### The elastic constant C33 and maximum zone-centre phonon frequency without LO shift of crystals that contain aluminium, as calculated

Below are the elastic constant C33 and maximum zone-centre phonon frequency without LO shift of 10 crystals that contain aluminium, all calculated with PET-OMat-S+D3(BJ) in UPET.

| crystal | C33 (GPa) | max. phonon at Γ, no LO shift (cm⁻¹) |
|---|---|---|
| Al2Ga2InP5 (R3m) | 162 | 469.29 |
| AlIn4Sb3As2 (R3m) | 88 | 313.63 |
| Al4Sb2AsP (I-42m) | 98 | 386.99 |
| Al4GaP5 (R3m) | 170 | 480.72 |
| AlGa2InTe4 (P3m1) | 36 | 376.47 |
| Al5AsP4 (I-4) | 126 | 439.32 |
| AlGa4As3P2 (R3m) | 148 | 441.36 |
| Al3Ga3AsP5 (P3m1) | 175 | 467.44 |
| Al4TeSe2S (R3m) | 34 | 453.57 |
| AlGa4InN6 (R3) | 330 | 703.55 |

Where the elastic constant C33 is higher, the maximum zone-centre phonon frequency without LO shift tends to be higher too. Al4Sb2AsP and Al4TeSe2S go the other way. The elastic constant C33 is 98 GPa for Al4Sb2AsP and 34 GPa for Al4TeSe2S, so higher for Al4Sb2AsP, but the maximum zone-centre phonon frequency without LO shift of Al4Sb2AsP is lower, 386.99 cm⁻¹ against 453.57 cm⁻¹.